### Table of minimum optical phonon frequency and transverse speed of sound for crystals of space group Pm-3m

Calculated values of minimum optical phonon frequency and transverse speed of sound are given below for 18 crystals of space group Pm-3m. All calculations were performed with PBEsol in VASP 6.6.1.

| crystal | min. optical phonon at Γ (cm⁻¹) | transverse speed of sound (km/s) |
|---|---|---|
| Ti3VC4 | 274.2 | 6.180 |
| LaB6 | 185.3 | 5.285 |
| Sc3HfN4 | 200.3 | 5.176 |
| Sc3AlN | 222.7 | 5.134 |
| NbO | 165.5 | 4.689 |
| Fe3GeC | 107.5 | 4.324 |
| Mg3PCl3 | 87.5 | 3.877 |
| ScIn3N4 | 118.2 | 3.798 |
| GaFe3C | 154.9 | 3.655 |
| Ca3ZnS4 | −136.5 | 3.588 |
| Sc3ZnC | 111.6 | 3.583 |
| Y3TlC | 78.8 | 3.110 |
| Sr3PbO | 69.3 | 2.508 |
| Ba3GeS4 | −213.1 | 2.453 |
| Lu3PbC | 87.1 | 2.440 |
| Na3AgO | 86.3 | 2.434 |
| Li3AuO | 156.2 | 2.370 |
| Lu3InP | 55.5 | 2.293 |

In general, the transverse speed of sound is higher where the minimum optical phonon frequency is higher. One exception is given by Li3AuO and Ca3ZnS4, with values of minimum optical phonon frequency of 156.2 cm⁻¹ and −136.5 cm⁻¹ and values of transverse speed of sound of 2.370 km/s and 3.588 km/s. Here the crystal with the higher minimum optical phonon frequency, Li3AuO, has the lower transverse speed of sound. Averaged over the 3 crystals that contain nitrogen, the transverse speed of sound is 4.703 km/s. The remaining crystals average 3.519 km/s.

As is customary, imaginary phonon frequencies are reported here with a negative sign. A structure for which they appear is not stable in the form considered.